Listed: change in volume per atom, distance to the site's neighbours and density of states near the Fermi level of 8 point defects in crystals that contain silicon. All values were calculated with PBEsol in VASP.

| crystal | crystal structure | defect | change in volume (%) | mean distance to neighbours (Å) | DOS within 0.4 eV of the Fermi level (states/eV per atom) |
|---|---|---|---|---|---|
| TaSi2 | P6_222 | Sb-doped, cell of 27 atoms | 2.344 | 2.91 | 0.31 |
| CoSi2 | I4/mmm | Ge-doped, +1% biaxial strain in the (001) plane, cell of 24 atoms | 0.610 | 2.34 | 0.36 |
| Ni4Si3Ge | Pm | 16.7% Zn | 0.695 | 2.52 | 0.27 |
| Hf3Si2 | P4/mbm | Zr-doped, cell of 30 atoms | 0.205 | 2.76 | 0.66 |
| Si3C | R-3m | 16.7% P | 2.837 | 2.05 | 0.23 |
| NiSi | Pnma | 25% As | 4.045 | 2.48 | 0.37 |
| SiC | Pmm2 | S-doped, cell of 48 atoms | 3.557 | 1.99 | 0.16 |
| Si6GeC5 | Cm | 8.33% Sb | 4.135 | 2.19 | 0.18 |

As a rule, the distance to the site's neighbours rises with the density of states near the Fermi level in this table. Ge-doped CoSi2 and Ni4Si3Ge with 16.7% Zn run against this. Ge-doped CoSi2 has the higher density of states near the Fermi level (0.36 states/eV per atom against 0.27 states/eV per atom), but its distance to the site's neighbours, 2.34 Å, is smaller than the 2.52 Å of Ni4Si3Ge with 16.7% Zn. Averaged over the 3 crystals that contain carbon, the density of states near the Fermi level is 0.19 states/eV per atom. Over the remaining crystals it is 0.39 states/eV per atom. Density of states near the Fermi level: maximum for Zr-doped Hf3Si2 (0.66 states/eV per atom), minimum for S-doped SiC (0.16 states/eV per atom).